The table lists the maximum zone-centre phonon frequency without LO shift, minimum optical phonon frequency and formation energy of 12 crystals that contain hafnium, calculated with MACE-MPA-0 in MACE 0.3.16. The column of mean atomic mass is taken from the formula alone.

\begin{tabular}{lrrrr}
\hline
crystal & max. phonon at Γ, no LO shift (cm⁻¹) & min. optical phonon at Γ (cm⁻¹) & mean atomic mass (u) & formation energy (eV/atom) \\
\hline
BaHfAl2O6 (P2\_1/m) & 882.60 & -176.0 & 47 & -3.027 \\
Zr2HfSiO8 (Pmmm) & 856.27 & -214.7 & 43 & -3.188 \\
Sr7CaHf8O24 (Pm-3m) & 835.82 & -175.7 & 62 & -3.508 \\
ZrHfSiO6 (P3m1) & 793.77 & -280.5 & 44 & -2.961 \\
Ca2HfSnO6 (Amm2) & 770.71 & -151.7 & 47 & -2.859 \\
HfZn2GeO6 (R3) & 708.82 & 48.2 & 48 & -2.218 \\
ZrHfO4 (C2/m) & 688.66 & 67.4 & 56 & -3.555 \\
Hf2TaNbC4 (P4/mmm) & 660.52 & 111.8 & 85 & -0.836 \\
HfTa8AlC6 (P-6m2) & 636.80 & 27.8 & 108 & -0.580 \\
Hf2Ta3O10 (C2/m) & 611.11 & 65.2 & 71 & -2.981 \\
HfTi4Nb2N7 (R3m) & 557.19 & 69.5 & 47 & -1.552 \\
Hf3Cr3C4 (P3m1) & 556.12 & -59.5 & 74 & -0.319 \\
\hline
\end{tabular}

Hf2TaNbC4 has the highest minimum optical phonon frequency in the table, 111.8 cm⁻¹, and ZrHfSiO6 the lowest, -280.5 cm⁻¹. Where the maximum zone-centre phonon frequency without LO shift is higher, the minimum optical phonon frequency tends to be lower. Compare ZrHfO4 and Hf3Cr3C4: the maximum zone-centre phonon frequency without LO shift is 688.66 cm⁻¹ against 556.12 cm⁻¹, so higher for ZrHfO4, but the minimum optical phonon frequency of ZrHfO4, 67.4 cm⁻¹, is higher than the -59.5 cm⁻¹ of Hf3Cr3C4. A further exception concerns BaHfAl2O6 and ZrHfSiO6. Although the maximum zone-centre phonon frequency without LO shift of BaHfAl2O6 is higher (882.60 cm⁻¹ against 793.77 cm⁻¹), its minimum optical phonon frequency is higher (-176.0 cm⁻¹ against -280.5 cm⁻¹). Any negative phonon frequency in the table is an imaginary one, and its presence means that this form of the structure is not stable.